Crystals that contain palladium compared by density of states near the Fermi level, mean nearest-neighbour distance and density

For 18 crystals that contain palladium, the following table gives the density of states near the Fermi level, mean nearest-neighbour distance and density as calculated with PBE in SIESTA. The mean atomic mass is fixed by the formula, so it is not a calculated result like the rest. These results do not show whether each crystal can be made. Some of them exist only on paper so far.

| crystal | structure | DOS within 0.2 eV of the Fermi level (states/eV per atom) | mean nearest-neighbour distance (Å) | mean atomic mass (u) | density (g/cm³) |
|---|---|---|---|---|---|
| NiPdPt2Si4 | Pm | 0.298 | 2.402 | 83.5 | 9.481 |
| Pd2Te2SeS | Pm | 0.438 | 2.584 | 96.5 | 7.260 |
| BaPd2As2 | I4/mmm | 0.451 | 2.789 | 100.0 | 7.519 |
| Pd4Se | P-42_1c | 0.505 | 2.522 | 100.9 | 10.209 |
| Pd4Ir2SiGe2 | Pm | 0.423 | 2.448 | 109.3 | 11.783 |
| TiNi2PdGe4 | Pm | 0.677 | 2.471 | 70.3 | 7.457 |
| Li2GaPd | F-43m | 0.370 | 2.652 | 47.5 | 5.491 |
| PdPtSi2 | P2_1/m | 0.279 | 2.460 | 89.4 | 9.677 |
| BaPd5 | P6/mmm | 0.996 | 2.815 | 111.6 | 9.337 |
| La2Pd2Bi | P4/mbm | 0.657 | 2.971 | 139.9 | 8.917 |
| Pd3PtGe4 | Pm | 0.316 | 2.536 | 100.6 | 9.890 |
| Au2PdPt | P2/m | 0.618 | 2.866 | 173.9 | 17.264 |
| La2PdSi6 | Amm2 | 0.358 | 2.557 | 61.4 | 4.929 |
| Ni2PdSn | Heusler | 0.643 | 2.645 | 85.6 | 9.976 |
| PdPt5SiGe2 | Pm | 0.232 | 2.512 | 139.5 | 14.847 |
| Ni2Pd4SiGe2 | Pm | 0.264 | 2.428 | 79.6 | 9.207 |
| CoPdSi2 | P4/mmm | 0.718 | 2.488 | 55.4 | 7.295 |
| Mg4ZnPd | C2/m | 0.272 | 2.778 | 44.8 | 4.004 |

The density and the mean atomic mass mostly go up together in this table: a higher density usually comes with a higher mean atomic mass. Not every crystal fits, though. Ni2PdSn has a higher density than La2Pd2Bi (9.976 g/cm³ against 8.917 g/cm³), yet a lower mean atomic mass (85.6 u against 139.9 u). For La2Pd2Bi, the volume per atom is 26.06 Å³, while for Ni2PdSn it is 14.25 Å³. That difference explains why La2Pd2Bi is less dense than Ni2PdSn despite its heavier atoms, since density is the mean atomic mass divided by the volume per atom.